### Computed mean nearest-neighbour distance, density and band gap of crystals that contain cadmium

This file holds mean nearest-neighbour distance, density and band gap for 19 crystals that contain cadmium. The values come from r2SCAN calculations run in the unnamed code. Mean atomic mass comes from the chemical formula, not from the calculations.

```
crystal,mean nearest-neighbour distance (Å),density (g/cm³),mean atomic mass (u),band gap (eV)
CdO (P4_2/mmc),2.2085,6.68,64.2,0.0
CdSiPb (P6_3/mmc),2.9629,8.14,115.9,0.0
CdCu2SnO4 (P-31m),1.9097,6.36,52.8,0.0
ZnCd3Se4 (R-3m),2.7799,6.81,89.8,0.0
Cd3HgO4 (Pm-3m),2.3737,9.34,75.2,0.0
CdHg3SeS3 (Amm2),2.5694,6.91,111.2,0.0
SrCd4 (I4/mmm),2.9837,6.68,107.5,0.0
AlCd2AgTe4 (Pmm2),2.6898,5.44,108.8,0.3
BaNa4SrCd2Sb4 (Pm),3.1189,4.67,85.7,0.5
Cd3Cu2Sn3O8 (C2),1.9903,6.71,59.3,0.6
Zn5CdTe5S (P3m1),2.5892,5.47,92.4,0.7
AlInCd2O5 (P6_3/mmc),2.0419,6.30,49.6,0.8
ZrCdSeC (P3m1),2.2237,5.34,73.7,1.1
MgZn4CdO6 (Cm),1.9814,5.49,41.2,1.2
BeCd2Te3 (Imm2),2.5857,5.59,102.8,1.7
Mg2Zn3CdO6 (P31m),1.9788,5.04,37.8,1.7
Mg3Zn2CdTe6 (P31m),2.7144,4.65,90.1,1.8
Mg2ZnCdSe4 (Pm),2.5254,4.33,67.8,2.1
Ca3CdF8 (Pm-3m),2.3479,3.99,32.1,5.9
```

Crystals with a larger band gap mostly have a lower density. There are exceptions. BeCd2Te3 is an exception. Its band gap is larger than that of BaNa4SrCd2Sb4 (1.7 eV against 0.5 eV). Yet its density is higher: 5.59 g/cm³ against 4.67 g/cm³. Among these crystals, the density of Cd3HgO4 is highest, at 9.34 g/cm³. The density of Ca3CdF8 is lowest, at 3.99 g/cm³.